For each of 7 crystals of space group C2/m, the table gives the shear modulus, volume per atom and bulk modulus as calculated with PET-OMAD-S in UPET.

| crystal | shear modulus (GPa) | volume per atom (Å³) | bulk modulus (GPa) |
|---|---|---|---|
| Ge3SnTe4 | 29.9 | 26.9 | 46.89 |
| Ge5Sn2S7 | 28.3 | 20.5 | 57.23 |
| La2Al2Au6SiSn | 33.8 | 19.9 | 102.93 |
| Al3Sn | 11.3 | 19.2 | 63.30 |
| TaPd5 | 84.1 | 14.8 | 207.92 |
| Ta3WO8 | 110.3 | 11.5 | 268.42 |
| Hf2W5N7 | 109.1 | 10.5 | 305.26 |

On the whole, a higher bulk modulus goes with a smaller volume per atom. The tendency does not hold for La2Al2Au6SiSn and Al3Sn. Here the crystal with the higher bulk modulus, La2Al2Au6SiSn (102.93 GPa against 63.30 GPa), has the larger volume per atom (19.9 Å³ against 19.2 Å³). The mean volume per atom is 21.6 Å³ for the 4 crystals that contain tin and 12.3 Å³ for the remainder. Of the crystals listed, Ge3SnTe4 has the largest volume per atom (26.9 Å³) and Hf2W5N7 the smallest volume per atom (10.5 Å³).